We calculated the minimum direct gap, ionisation energy and electron affinity of 7 films that contain oxygen with SCAN, using VASP. The results are collected in the table. All calculations started from structures that had been relaxed with PBEsol.

| crystal | crystal structure | film | minimum direct gap (eV) | ionisation energy (eV) | electron affinity (eV) |
|---|---|---|---|---|---|
| BeO(11-20) | wurtzite | 8.1 Å | 6.751 | 7.725 | 0.974 |
| TiO2(10-11) | P3_121 | 7.8 Å | 3.953 | 8.262 | 4.449 |
| HfTiO4(110) | I4_1md | 9.4 Å | 3.348 | 7.997 | 4.649 |
| RbNaLi2O2(100) | Pmn2_1 | 5.2 Å | 1.699 | 2.742 | 1.054 |
| SnO2(110) | rutile | 10.1 Å | 1.135 | 7.597 | 6.530 |
| AlCoO3(10-11) | R-3 | 7.9 Å | 1.086 | 6.460 | 5.518 |
| Pt3S2O(101) | – | 9 Å, O at the surface | 0.622 | 5.402 | 4.923 |

The electron affinity was largest for SnO2(110) (6.530 eV) and smallest for BeO(11-20) (0.974 eV). There was a general trend in the table for the electron affinity to be smaller when the minimum direct gap was larger. SnO2(110) and Pt3S2O(101) went against the tendency. The minimum direct gap was larger for SnO2(110) (1.135 eV) than for Pt3S2O(101) (0.622 eV), while the electron affinity of SnO2(110) (6.530 eV) was larger than that of Pt3S2O(101) (4.923 eV).